# Oxygen vacancies: outward shift of the neighbours, defect formation energy and gap between filled and empty levels from calculation

For 11 oxygen vacancies, the outward shift of the neighbours, defect formation energy and gap between filled and empty levels were calculated with PBEsol in the unnamed code, and the table gathers the results.

```json
[
  {"crystal": "Si3Sn9O16", "crystal structure": "C222", "defect": "O vacancy (site 5 of 6), cell of 27 atoms", "mean outward shift of neighbours (Å)": 0.36, "defect formation energy (eV)": 3.6, "gap between filled and empty levels (eV)": 0.000},
  {"crystal": "TaVAl2O8", "crystal structure": "Cm", "defect": "O vacancy (site 7 of 8), cell of 35 atoms", "mean outward shift of neighbours (Å)": 0.31, "defect formation energy (eV)": 4.4, "gap between filled and empty levels (eV)": 0.207},
  {"crystal": "Y2TaNbO8", "crystal structure": "C2", "defect": "O vacancy (site 1 of 4), cell of 23 atoms", "mean outward shift of neighbours (Å)": 0.01, "defect formation energy (eV)": 6.0, "gap between filled and empty levels (eV)": 0.968},
  {"crystal": "Y2ScAlO6", "crystal structure": "R3", "defect": "O vacancy (next to 1 Al, 1 Sc and 2 Y), cell of 39 atoms", "mean outward shift of neighbours (Å)": 0.01, "defect formation energy (eV)": 6.6, "gap between filled and empty levels (eV)": 1.484},
  {"crystal": "HfO2", "crystal structure": "P2_1/c", "defect": "O vacancy (4-fold site), cell of 23 atoms", "mean outward shift of neighbours (Å)": 0.00, "defect formation energy (eV)": 1.0, "gap between filled and empty levels (eV)": 1.302},
  {"crystal": "TaGa2SbO8", "crystal structure": "Cmmm", "defect": "O vacancy (next to 1 Ga, 1 Sb and 1 Ta), cell of 23 atoms", "mean outward shift of neighbours (Å)": -0.01, "defect formation energy (eV)": 3.4, "gap between filled and empty levels (eV)": 1.492},
  {"crystal": "Zr2HfTiO8", "crystal structure": "C222", "defect": "O vacancy (next to 1 Hf and 2 Zr), cell of 35 atoms", "mean outward shift of neighbours (Å)": -0.01, "defect formation energy (eV)": 6.5, "gap between filled and empty levels (eV)": 0.245},
  {"crystal": "Mg2ZnO3", "crystal structure": "P2_1/m", "defect": "O vacancy (next to 5 Mg and 1 Zn), cell of 23 atoms", "mean outward shift of neighbours (Å)": -0.02, "defect formation energy (eV)": 6.0, "gap between filled and empty levels (eV)": 1.954},
  {"crystal": "CsIO3", "crystal structure": "R3m", "defect": "O vacancy, cell of 34 atoms", "mean outward shift of neighbours (Å)": -0.13, "defect formation energy (eV)": 1.8, "gap between filled and empty levels (eV)": 1.632},
  {"crystal": "Si3GeO8", "crystal structure": "Cmmm", "defect": "O vacancy (site 3 of 3), cell of 23 atoms", "mean outward shift of neighbours (Å)": -0.17, "defect formation energy (eV)": 4.9, "gap between filled and empty levels (eV)": 3.526},
  {"crystal": "Mg2Zn5O7", "crystal structure": "R3m", "defect": "O vacancy (site 3 of 7), cell of 41 atoms", "mean outward shift of neighbours (Å)": -0.21, "defect formation energy (eV)": 3.8, "gap between filled and empty levels (eV)": 1.260}
]
```

In most rows, gap between filled and empty levels and outward shift of the neighbours pull in opposite directions: a larger gap between filled and empty levels usually comes with a smaller outward shift of the neighbours. One pair that goes against it is the O vacancy in Y2ScAlO6 and the O vacancy in Zr2HfTiO8. Although the O vacancy in Y2ScAlO6 has the larger gap between filled and empty levels, 1.484 eV compared with 0.245 eV, its outward shift of the neighbours of 0.01 Å is larger than the −0.01 Å of the O vacancy in Zr2HfTiO8. Of all the crystals listed, the O vacancy in Si3GeO8 has the largest gap between filled and empty levels (3.526 eV) and the O vacancy in Si3Sn9O16 the smallest gap between filled and empty levels (0.000 eV).

These are neutral defects. Their energies are calculated for atoms exchanged with the pure elements.